The table below lists the band gap and effective hole mass of 9 crystals that contain carbon. All values were calculated with LDA in VASP. All calculations used structures that had been relaxed beforehand with r2SCAN+D3(BJ).

| crystal | structure | band gap (eV) | hole mass (mₑ) |
|---|---|---|---|
| C5Br4 | P2_1/c | 1.8 | 1.7 |
| CO2 | Pnma | 6.4 | 3.6 |
| CS2 | Pnma | 2.7 | 1.6 |
| H9C14I | Pnma | 2.5 | 3.4 |
| H3Se2C4NO | P-1 | 0.6 | 0.4 |
| H11C19 | P2_1/c | 1.3 | 2.9 |
| HgH3CSO3 | C2/c | 3.0 | 2.0 |
| Te2C | Pnma | 0.7 | 0.6 |
| Se2C | Pnma | 1.9 | 1.1 |

The effective hole mass and the band gap mostly move in the same direction. A crystal with a larger effective hole mass usually also has a larger band gap. Compare H11C19 and CS2: the effective hole mass is larger for H11C19 (2.9 mₑ as opposed to 1.6 mₑ), yet the band gap of H11C19 is smaller, at 1.3 eV against 2.7 eV. Of the crystals in the table, CO2 has the largest effective hole mass, at 3.6 mₑ, and H3Se2C4NO has the smallest, at 0.4 mₑ.